Calculated change in volume per atom, substitution energy and density of states near the Fermi level of point defects in crystals that contain calcium

This memo covers 12 point defects in crystals that contain calcium. Their change in volume per atom, substitution energy and density of states near the Fermi level were calculated with the unnamed plane-wave code using r2SCAN, and the results are tabulated below.

| crystal | crystal structure | defect | change in volume (%) | substitution energy (eV) | DOS within 0.4 eV of the Fermi level (states/eV per atom) |
|---|---|---|---|---|---|
| Ca4In2N | I4_1/amd | C-doped, cell of 28 atoms | 2.03 | 3.541 | 0.4 |
| CaCuP | P6_3/mmc | Hg-doped, cell of 24 atoms | 3.15 | 1.640 | 0.3 |
| CaSi2 | R-3m | Ni-doped, −1.2% biaxial strain in the (0001) plane, cell of 48 atoms | -0.35 | 1.233 | 0.2 |
| Ca3InO | Pm-3m | Cd-doped, cell of 35 atoms | -0.44 | 1.156 | 0.4 |
| CaPd5Se | P4/mmm | Zn-doped, cell of 28 atoms | -2.17 | 0.897 | 0.4 |
| SrCaZr2Al8 | R3m | Ti-doped, cell of 48 atoms | -0.52 | 0.871 | 0.4 |
| Ca2CuO3 | Immm | In-doped, cell of 30 atoms | 3.36 | 0.593 | 0.2 |
| CaAl2 | cubic Laves | Pb-doped, cell of 48 atoms | 1.17 | 0.250 | 0.4 |
| CaRu4Sn6 | I-42m | Bi-doped, cell of 33 atoms | 0.51 | 0.248 | 0.6 |
| CaPd5 | P6/mmm | Ag-doped, cell of 36 atoms | 0.52 | 0.196 | 0.8 |
| CaAu2Ge2 | I4/mmm | Al-doped, cell of 25 atoms | -0.17 | -0.489 | 0.3 |
| CaAl8Au4Si | P4mm | Pt-doped, cell of 28 atoms | -0.51 | -1.162 | 0.3 |

The substitution energy ranges from -1.162 eV for Pt-doped CaAl8Au4Si to 3.541 eV for C-doped Ca4In2N. The change in volume per atom shows no clear dependence on the substitution energy in these results. For the 3 entries that contain aluminium, the mean substitution energy is -0.014 eV. The remaining entries have a mean of 1.002 eV. Energies are for neutral defects, referenced to the pure elements as the source and sink of atoms.